**Crystals of space group Cmcm that contain cobalt: formation energy and volume per atom**

Below are calculated formation energy and volume per atom for 8 crystals of space group Cmcm that contain cobalt. Method: PBE, program: VASP. Mean atomic mass comes from the formula alone, not from the calculations.

| crystal | formation energy (eV/atom) | mean atomic mass (u) | volume per atom (Å³) |
|---|---|---|---|
| TiCo2Mo2Si3 | -0.57 | 55 | 13.2 |
| ZrGa4Co | -0.38 | 72 | 16.1 |
| Pr2Ga9Co3 | -0.45 | 78 | 16.7 |
| Ho2Ga9Co3 | -0.48 | 81 | 15.8 |
| Lu2Ga9Co3 | -0.46 | 82 | 15.5 |
| Hf3Co2Si3 | -0.84 | 92 | 15.2 |
| Nd3Co2Ge3 | -0.62 | 96 | 20.9 |
| Sm4CoPd4As5 | -1.00 | 104 | 20.0 |

Of all the crystals here, Sm4CoPd4As5 has the lowest formation energy, -1.00 eV/atom, and ZrGa4Co the highest, -0.38 eV/atom. On the whole, formation energy goes down as mean atomic mass goes up: where the mean atomic mass is higher, the formation energy tends to be lower. Pr2Ga9Co3 and TiCo2Mo2Si3 go against this. Pr2Ga9Co3 has the higher mean atomic mass of the two (78 u against 55 u), yet its formation energy is higher: -0.45 eV/atom against -0.57 eV/atom. Averaged over the 4 crystals that contain gallium, the formation energy is -0.44 eV/atom. For the rest it is -0.76 eV/atom.